To get a feel for how such data can be read, we start from a table of 12 films that contain tantalum. Their work function, density of states near the Fermi level and mean nearest-neighbour distance were calculated with LDA in the unnamed plane-wave code.

| crystal | crystal structure | film | work function (eV) | DOS within 0.2 eV of the Fermi level (states/eV per atom) | mean nearest-neighbour distance (Å) |
|---|---|---|---|---|---|
| YTaC2(10-10) | R-3m | 3.8 Å | 3.57 | 0.69 | 1.95 |
| Ti2Ta5W7(100) | – | 11 Å, Ti at the surface | 4.04 | 1.09 | 2.67 |
| TaNbC2(11-20) | P-6m2 | 7.5 Å | 4.10 | 0.42 | 2.12 |
| Ta5Nb2W7(100) | – | 11 Å, Nb at the surface | 4.22 | 1.11 | 2.68 |
| Ta3V2N5(10-10) | – | 7 Å, V at the surface | 4.23 | 0.59 | 2.01 |
| TaRe(100) | Cmmm | 6.3 Å | 4.32 | 0.85 | 2.56 |
| Ta5W7Mo2(100) | – | 11 Å, Mo at the surface | 4.38 | 1.23 | 2.66 |
| Ti4Ta(10-10) | – | 13 Å, Ta at the surface | 4.41 | 1.37 | 2.66 |
| TaN(10-10) | P-62m | 11.9 Å | 4.61 | 0.33 | 2.06 |
| Ta10Bi2As3P5(010) | – | 8 Å, Bi at the surface | 4.63 | 0.44 | 2.54 |
| TaSiGe(0001) | – | 9 Å, Si at the surface | 4.65 | 0.56 | 2.53 |
| Ta10Sb2As3P5(010) | – | 8 Å, Sb at the surface | 4.88 | 0.60 | 2.53 |

Reading down the column, we find that the work function is largest for Ta10Sb2As3P5(010), at 4.88 eV, and smallest for YTaC2(10-10), at 3.57 eV. It is worth checking whether the density of states near the Fermi level and the work function are related, but in this table there is no clear connection between them.